**Calculated formation energy and maximum atomic spin moment of crystals of four elements**

Below are formation energy and maximum atomic spin moment of 9 crystals of four elements. All values were calculated with PBE in VASP 6.6.1.

| crystal | structure | formation energy (eV/atom) | max. spin moment of an atom (μB) |
|---|---|---|---|
| La2FeCo17Ge8 | Fmmm | -0.265 | 2.1 |
| La4MnS6O | P6_3mc | -2.130 | 4.2 |
| Lu3V2MnGe6 | Cmmm | -0.532 | 2.1 |
| La2V3Ni9As7 | P-6 | -0.631 | 0.0 |
| InFeH2O4 | Pm | -1.222 | 4.0 |
| Nb3CoAgMo3 | R3 | 0.153 | 1.0 |
| Hf3Ti6Cr4Ni | P6_3/mmc | -0.081 | 0.0 |
| Fe2BiSbO6 | Cm | -1.198 | 3.9 |
| Sc2Ni2N3Cl3 | P-6m2 | -0.568 | 1.1 |

The 3 crystals that contain oxygen have a mean maximum atomic spin moment of 4.0 μB, the others one of 1.1 μB. Where the formation energy is higher, the maximum atomic spin moment is usually smaller. An exception: La2FeCo17Ge8 has a higher formation energy than La2V3Ni9As7 (-0.265 eV/atom against -0.631 eV/atom), while its maximum atomic spin moment is larger (2.1 μB against 0.0 μB).